For each of 8 point defects in crystals that contain barium, the change in volume per atom, distance to the site's neighbours, maximum atomic spin moment and substitution energy were calculated with PBEsol in the unnamed code and entered in the table below.

```
crystal      crystal structure                      defect  change in volume (%)  mean distance to neighbours (Å)  max. spin moment of an atom (μB)  substitution energy (eV)
Ba3Nb2O8                  R-3m  Hf-doped, cell of 26 atoms                 0.919                            1.932                              0.21                      1.97
Ba2Mn3As2O2              I-4m2  Te-doped, cell of 36 atoms                 1.474                            2.631                              3.41                      0.47
BaMgF4                  Cmc2_1  Cu-doped, cell of 24 atoms                -0.441                            2.035                              0.73                      6.23
BaMn2P2                 I4/mmm  As-doped, cell of 25 atoms                 0.907                            2.348                              1.40                      0.68
BaGeB2O6                   R-3   N-doped, cell of 40 atoms                 0.534                            1.425                              0.46                      4.86
Ba3SrMo4O16                 P1   N-doped, cell of 48 atoms                 0.226                            1.827                              0.49                      5.19
Ba3V2O8                   R-3m  Hf-doped, cell of 26 atoms                 2.870                            1.932                              0.33                      2.02
Ba2LaRuO6                  R-3   N-doped, cell of 30 atoms                 0.349                            1.687                              1.63                      3.62
```

- The substitution energy and the change in volume per atom broadly run against each other: crystals whose substitution energy is higher mostly have a smaller change in volume per atom.
- Hf-doped Ba3V2O8 and As-doped BaMn2P2 do not fit the pattern. With 2.02 eV, Hf-doped Ba3V2O8 has a higher substitution energy than As-doped BaMn2P2 with 0.68 eV, yet the change in volume per atom of Hf-doped Ba3V2O8 (2.870 %) is larger than that of As-doped BaMn2P2 (0.907 %).
- The change in volume per atom ranges from -0.441 % for Cu-doped BaMgF4 to 2.870 % for Hf-doped Ba3V2O8.

The defects are neutral, and their energies refer to atoms exchanged with the pure elements.